This table holds calculated change in volume per atom and distance to the site's neighbours for 18 point defects in crystals that contain nickel. The calculations used SevenNet-0 as implemented in SevenNet 0.13.0.

| crystal | crystal structure | defect | change in volume (%) | mean distance to neighbours (Å) |
|---|---|---|---|---|
| FeNi | C2 | 16.7% Co | -0.866 | 2.5006 |
| ScNi2 | cubic Laves | Ta-doped, cell of 24 atoms | -0.846 | 2.8447 |
| NiCu | WC type | 5.56% Co | -0.159 | 2.4975 |
| HfCoNiSi2 | I-4m2 | Fe-doped, cell of 25 atoms | 0.107 | 2.2438 |
| NiCu3 | Fm-3m | Mn-doped, cell of 32 atoms | 0.888 | 2.5104 |
| NiPt3 | Cu3Au type | Mn-doped, cell of 32 atoms | 0.894 | 2.7778 |
| Fe2Co3Ni3 | P-4m2 | Pt-doped, cell of 32 atoms | 1.118 | 2.5696 |
| NiPdSiGe | Pmc2_1 | Pt-doped, cell of 32 atoms | 1.710 | 2.5215 |
| NiSi | Pnma | Ti-doped, cell of 32 atoms | 1.786 | 2.5988 |
| MgNi | CsCl type | Ag-doped, cell of 32 atoms | 2.094 | 2.7541 |
| LuNi2B2C | I4/mmm | Ag-doped, cell of 30 atoms | 2.340 | 2.2706 |
| Co4NiSi10 | C2/m | Ir-doped, cell of 30 atoms | 2.437 | 2.4756 |
| Ni6SiGe | P4/mmm | 8.33% Al | 2.471 | 2.4821 |
| Ni3TeO6 | R3 | Cl-doped, cell of 40 atoms | 2.485 | 2.3288 |
| NiSi2 | fluorite | In-doped, cell of 24 atoms | 2.579 | 2.4757 |
| Ti3Ni4 | R-3 | 12.5% Pt | 2.813 | 2.5995 |
| Mn2Fe3Ni7 | Fmmm | 7.14% Ag | 3.030 | 2.6236 |
| Fe3Co4Ni5 | Pm | 20% Au | 5.613 | 2.6098 |

Fe3Co4Ni5 with 20% Au has the largest change in volume per atom in the table (5.613 %), and FeNi with 16.7% Co has the smallest change in volume per atom (-0.866 %). In this set, the change in volume per atom is no guide to the distance to the site's neighbours.